Density and mean nearest-neighbour distance of crystals of space group P-62m that contain aluminium

The density and mean nearest-neighbour distance tabulated here were calculated for 8 crystals of space group P-62m that contain aluminium. The calculations used PBEsol and were run in the unnamed code. The mean atomic mass listed here requires no calculation beyond averaging the atomic masses in the formula.

| crystal | density (g/cm³) | mean atomic mass (u) | mean nearest-neighbour distance (Å) |
|---|---|---|---|
| AlFe6Ge2 | 7.928 | 56.4 | 2.4292 |
| Al2Ni | 4.737 | 37.6 | 2.4839 |
| AlCu5 | 8.131 | 57.5 | 2.5450 |
| Zr3Al3Cu2Pd | 6.545 | 65.3 | 2.5980 |
| AlRu5 | 10.959 | 88.7 | 2.6502 |
| Al | 2.704 | 27.0 | 2.7674 |
| AlAg5 | 9.588 | 94.4 | 2.8191 |
| AlAu5 | 16.845 | 168.6 | 2.8225 |

In terms of density, AlAu5 (16.845 g/cm³) and Al (2.704 g/cm³) mark the two ends of the range. The mean atomic mass and the density broadly rise together: entries whose mean atomic mass is higher mostly have a density that is higher too. One departure from the trend involves Zr3Al3Cu2Pd and AlFe6Ge2. The mean atomic mass is 65.3 u for Zr3Al3Cu2Pd and 56.4 u for AlFe6Ge2, whereas the density is 6.545 g/cm³ and 7.928 g/cm³ respectively, so the density of Zr3Al3Cu2Pd is lower despite its higher mean atomic mass. Despite its heavier atoms, Zr3Al3Cu2Pd is less dense than AlFe6Ge2, since its volume per atom of 16.58 Å³ exceeds the 11.81 Å³ of AlFe6Ge2 by enough to outweigh the difference in mass.